Computed surface energy and mean nearest-neighbour distance of films with (11-20) faces

This record gives calculated surface energy and mean nearest-neighbour distance for 16 films with (11-20) faces. The calculations were run in MACE 0.3.16 with MACE-MPA-0+D3(BJ).

| crystal | crystal structure | film | surface energy (J/m²) | mean nearest-neighbour distance (Å) |
|---|---|---|---|---|
| YScInN3(11-20) | P3m1 | 5.0 Å | 2.397 | 2.1597 |
| MgZnO2(11-20) | R-3m | 6.0 Å | 2.141 | 2.0247 |
| InN(11-20) | wurtzite | 3.6 Å | 1.307 | 2.0824 |
| LuGaO3(11-20) | R3c | 10.8 Å | 1.471 | 1.9419 |
| CdSnO3(11-20) | R-3 | 8.2 Å | 1.364 | 2.0819 |
| GaAlSb2(11-20) | R3m | 8.8 Å | 0.686 | 2.6424 |
| InCdSbS(11-20) | R3m | 4.4 Å | 0.441 | 2.5907 |
| In4AsP3(11-20) | R3m | 8.4 Å | 0.720 | 2.5384 |
| ScAlMgO4(11-20) | R3m | 6.5 Å | 1.493 | 1.8981 |
| Cd2PCl(11-20) | P3m1 | 4.3 Å | 0.295 | 2.5124 |
| ZnGeN2(11-20) | R3m | 6.4 Å | 1.444 | 1.8548 |
| LaLuO3(11-20) | P3m1 | 5.6 Å | 1.449 | 2.1736 |
| InGaZnO4(11-20) | R3m | 6.6 Å | 1.272 | 1.9610 |
| Ga4InP5(11-20) | R3m | 3.9 Å | 0.831 | 2.3268 |
| ScAlN2(11-20) | R-3m | 6.1 Å | 2.862 | 1.9277 |
| GaAlN2(11-20) | P3m1 | 7.8 Å | 2.253 | 1.8698 |

A higher surface energy mostly went together with a smaller mean nearest-neighbour distance. Against the tendency, YScInN3(11-20) shows a higher surface energy than ZnGeN2(11-20) (2.397 J/m² vs. 1.444 J/m²), while its mean nearest-neighbour distance is larger (2.1597 Å vs. 1.8548 Å). Another departure from the tendency was recorded for LaLuO3(11-20) against InGaZnO4(11-20). Although LaLuO3(11-20) had the higher surface energy of the two (1.449 J/m² versus 1.272 J/m²), its mean nearest-neighbour distance was larger than that of InGaZnO4(11-20) (2.1736 Å versus 1.9610 Å).